# A table of volume per atom, density and band gap for crystals of space group R-3

The table below lists the volume per atom, density and band gap of 8 crystals of space group R-3, and every value in it was calculated with PBEsol in the unnamed plane-wave code.

```
crystal   volume per atom (Å³)  density (g/cm³)  band gap (eV)
LiSbO3                   11.40              5.1          3.007
KSbO3                    15.44              4.5          2.868
NaSbO3                   13.15              4.9          2.838
InMo6S8                  17.91              5.9          0.000
Pd2Te3                   23.39              8.5          0.000
AlGa8Ni6                 13.48              7.7          0.000
Hf3Au4                   18.73             16.8          0.000
CuAg5Sn6                 21.81              8.3          0.000
```

- The density and the band gap generally move in opposite directions here: where the density is higher, the band gap is usually smaller.
- We should not expect the rule to hold for every pair. For LiSbO3 and KSbO3, the density values are 5.1 g/cm³ and 4.5 g/cm³, so LiSbO3 has the higher one, but the band gap values are 3.007 eV and 2.868 eV, and the band gap of LiSbO3 is larger.
- The mean density is 4.8 g/cm³ for the 3 crystals that contain oxygen and 9.4 g/cm³ for the crystals that remain.
- Of all the crystals listed, Hf3Au4 has the highest density (16.8 g/cm³) and KSbO3 the lowest (4.5 g/cm³).
- The series LiSbO3 5.1 g/cm³, NaSbO3 4.9 g/cm³, KSbO3 4.5 g/cm³, in which a single element moves down its group, shows a density that decreases step by step.

Band gaps from PBEsol are generally smaller than what measurements give, and this should be kept in mind when reading them.